## Density of states near the Fermi level and mean nearest-neighbour distance calculated for films that contain aluminium

Listed below are 8 films that contain aluminium together with their density of states near the Fermi level and mean nearest-neighbour distance. These quantities were computed at the PBEsol level, and VASP 6.6.1 was used for all calculations.

```
crystal          crystal structure                     film  DOS within 0.2 eV of the Fermi level (states/eV per atom)  mean nearest-neighbour distance (Å)
Al2CoCu3(11-20)               R-3m                    5.8 Å                                                      0.736                                2.327
AlFeCo2(110)                     –   8 Å, Al at the surface                                                      0.649                                2.370
Al5Ni2(110)                      –  10 Å, Ni at the surface                                                      0.497                                2.404
Al2FeNi3(110)                    –  12 Å, Fe at the surface                                                      0.686                                2.436
Hf2Al3Cu(010)                   Cm                    6.4 Å                                                      0.712                                2.605
SrAl2Si2(11-20)              P-3m1                    6.3 Å                                                      0.268                                2.606
Al6Ag(11-20)                   R-3                    3.8 Å                                                      0.365                                2.728
AlSb(110)                     Cmcm                    8.4 Å                                                      0.378                                2.740
```

Of all entries, Al2CoCu3(11-20) shows the highest density of states near the Fermi level (0.736 states/eV per atom) and SrAl2Si2(11-20) the lowest (0.268 states/eV per atom). On the whole, crystals with a larger mean nearest-neighbour distance are found to have a lower density of states near the Fermi level. An exception is found for Hf2Al3Cu(010) and AlFeCo2(110). The mean nearest-neighbour distance of Hf2Al3Cu(010) is larger (2.605 Å against 2.370 Å), yet its density of states near the Fermi level is higher (0.712 states/eV per atom against 0.649 states/eV per atom). An additional counterexample is provided by AlSb(110) relative to SrAl2Si2(11-20). The larger mean nearest-neighbour distance is found for AlSb(110) (2.740 Å, as opposed to 2.606 Å), while the density of states near the Fermi level of AlSb(110), at 0.378 states/eV per atom, is higher than that of SrAl2Si2(11-20) at 0.268 states/eV per atom. Nearly the same mean nearest-neighbour distance is calculated for Hf2Al3Cu(010) (2.605 Å) and SrAl2Si2(11-20) (2.606 Å), while the values of the density of states near the Fermi level, 0.712 states/eV per atom and 0.268 states/eV per atom, are clearly different.